# Results for crystals that contain silicon: formation energy and volume per atom

Listed below are the formation energy and volume per atom of 15 crystals that contain silicon. The numbers come from calculations with PET-MAD-S 1.6 as the method and UPET as the code.

```
crystal	structure	formation energy (eV/atom)	volume per atom (Å³)
Si2Pb	P3m1	0.3532	26.7
Si3Ge5Sn2	C2	0.0389	24.0
Si5Ge8Sn3	Pmm2	0.0569	24.0
Si2Ge5Sn	P3m1	0.0579	23.6
Si9Ge7	P3m1	0.0235	21.3
Si5Ge3	Amm2	0.0028	21.1
ZrSi	NiAs type	-0.5537	20.4
SiGe2	I4/mmm	0.6193	18.1
LaRu3Si2	P6/mmm	-0.6741	16.7
V2SiP2S2	P-6m2	-0.4037	16.4
Si3C	Fmm2	0.2402	15.2
Ti3TaZn2Si2	Cmme	-0.3921	14.9
Si4GeSnC4	P3m1	0.2433	13.2
Si4GeC3	P3m1	0.0487	13.2
Si3GeC4	R3m	0.6127	10.7
```

In these data the formation energy does not follow the volume per atom in any evident way. For the 9 crystals that contain germanium, the formation energy averages 0.1893 eV/atom. The others average −0.2384 eV/atom.